**Outward shift of the neighbours and defect formation energy for a set of point defects in crystals that contain silicon**

For 15 point defects in crystals that contain silicon, the outward shift of the neighbours and defect formation energy were calculated with PBE, using GPAW 26.7.0, and the results are collected in the following table.

```
crystal    crystal structure                                                                          defect  mean outward shift of neighbours (Å)  defect formation energy (eV)
ZrSi5C6                   R3                                      Si vacancy (site 3 of 3), cell of 23 atoms                                   0.1                           7.4
W2MoSi5Ge                 Cm                      Si-on-W antisite (next to 1 Ge and 9 Si), cell of 27 atoms                                   0.0                           4.3
SiS2                   I-42d                                                    Si vacancy, cell of 29 atoms                                  −0.5                           4.1
SiC                      R3m                                       C vacancy (site 2 of 5), cell of 39 atoms                                   0.0                           4.1
Si7Ge                    R3m                                                    Ge vacancy, cell of 31 atoms                                  −0.1                           3.2
SiGe                      Cm                                      Si vacancy (site 5 of 5), cell of 29 atoms                                  −0.2                           3.1
Si13Ge3                  R3m                                      Ge vacancy (site 3 of 3), cell of 31 atoms                                  −0.1                           2.9
SiGe4                   C2/m                                      Ge vacancy (site 1 of 4), cell of 29 atoms                                  −0.3                           2.6
SiGe2                   C2/m                                     Si vacancy (next to 4 Ge), cell of 23 atoms                                  −0.2                           2.1
Si2GeSn                  R3m                                                    Ge vacancy, cell of 27 atoms                                  −0.4                           1.0
HgSiSeC                    –                                      Si-on-Se antisite, sheet, cell of 36 atoms                                  −0.2                           0.6
SiGe5                     Cm  Ge-on-Si antisite, +1.5% biaxial strain in the (11-20) plane, cell of 24 atoms                                   0.0                           0.1
Si8Ge3Sn                P3m1                               Ge-on-Si antisite (site 3 of 8), cell of 36 atoms                                   0.0                           0.0
Si7Sn                  P-4m2                               Sn-on-Si antisite (site 2 of 4), cell of 32 atoms                                   0.2                          −0.1
Si5Ge2Sn                 R3m                                             Ge-on-Sn antisite, cell of 32 atoms                                  −0.1                          −0.4
```

For the crystals listed here, the outward shift of the neighbours cannot be predicted from the defect formation energy in any clear way. If the crystals that contain tin are taken separately, 4 in number, their mean defect formation energy is found to be 0.1 eV, compared with 3.1 eV for the remainder. The defects considered carry no charge, and the atoms added or removed are exchanged with the pure elements.